## Entropy at 298 K, effective electron mass and Grüneisen parameter across crystals of space group P6_3/mmc

Calculations with PBEsol, run in VASP, supply the entropy at 298 K, effective electron mass and Grüneisen parameter of the 9 crystals of space group P6_3/mmc in the table.

| crystal | entropy at 298 K (J/(K·mol of atoms)) | electron mass (mₑ) | Grüneisen parameter at 300 K |
|---|---|---|---|
| CaSe | 36.16 | 0.52 | 1.03 |
| ScN | 15.01 | 0.33 | 1.20 |
| LiNbO2 | 14.48 | 1.69 | 1.58 |
| ScAgO2 | 23.87 | 0.58 | 1.03 |
| KLiTe | 39.37 | 0.25 | 1.02 |
| KO | 31.65 | 1.00 | 1.22 |
| NaNbS2 | 24.12 | 0.54 | 1.33 |
| Li3Sb | 27.77 | 0.27 | 0.85 |
| NaNbSe2 | 30.94 | 0.49 | 1.33 |

LiNbO2 has the largest effective electron mass in the table, 1.69 mₑ, and KLiTe the smallest, 0.25 mₑ. The Grüneisen parameter and the effective electron mass mostly rise together in this table. Compare NaNbSe2 with ScAgO2: the Grüneisen parameter of NaNbSe2, 1.33, exceeds that of ScAgO2, 1.03, yet the effective electron mass of NaNbSe2, 0.49 mₑ, is smaller than the 0.58 mₑ of ScAgO2. With almost equal Grüneisen parameter (1.20 for ScN, 1.22 for KO), the two crystals still reach quite different values of effective electron mass, 0.33 mₑ and 1.00 mₑ.